Calculated density and lattice parameter a of crystals with the diamond structure

Calculations with BLYP in VASP 6.6.1 have now been completed for 14 crystals with the diamond structure, and the table presents the resulting density and lattice parameter a.

| crystal | density (g/cm³) | a (Å) |
|---|---|---|
| Sn | 5.0 | 6.814 |
| B | 2.1 | 4.088 |
| W | 11.7 | 5.929 |
| Ge | 4.7 | 5.895 |
| Pd | 6.8 | 5.926 |
| Pt | 12.6 | 5.900 |
| Se | 3.8 | 6.497 |
| Si | 2.2 | 5.536 |
| Fe | 6.2 | 4.932 |
| V | 4.3 | 5.420 |
| Nb | 5.6 | 6.044 |
| Zn | 3.9 | 6.071 |
| Ni | 5.6 | 5.189 |
| In | 4.5 | 6.982 |

The values of density and lattice parameter a do not appear to be related in any systematic way here. The highest density in the table belongs to Pt (12.6 g/cm³), the lowest to B (2.1 g/cm³).